Crystals of space group P-31m: lattice parameter a and density

The table that follows gathers 14 crystals of space group P-31m together with their lattice parameter a and density. The values are not measured but calculated, with LAK as implemented in VASP. The mean atomic mass is derived from the formula of each crystal and not from the calculations.

| crystal | mean atomic mass (u) | a (Å) | density (g/cm³) |
|---|---|---|---|
| PbAs2O6 | 50 | 4.92 | 6.4 |
| Mo2C | 68 | 5.27 | 8.8 |
| Ti2N | 37 | 5.22 | 4.8 |
| Ta2N | 125 | 5.34 | 15.2 |
| BaSb2O6 | 53 | 5.35 | 5.5 |
| Nb2N | 67 | 5.35 | 8.0 |
| PbSb2O6 | 61 | 5.35 | 6.7 |
| Ta2C | 125 | 5.45 | 14.6 |
| SrBi2O6 | 67 | 5.64 | 6.8 |
| Nb2C | 66 | 5.48 | 7.6 |
| Mo2N | 69 | 5.20 | 9.0 |
| SrSb2O6 | 47 | 5.32 | 5.4 |
| W2C | 127 | 5.26 | 16.6 |
| CaSb2O6 | 42 | 5.28 | 5.2 |

I have looked for a pattern linking lattice parameter a and mean atomic mass in these data and found none that is clear.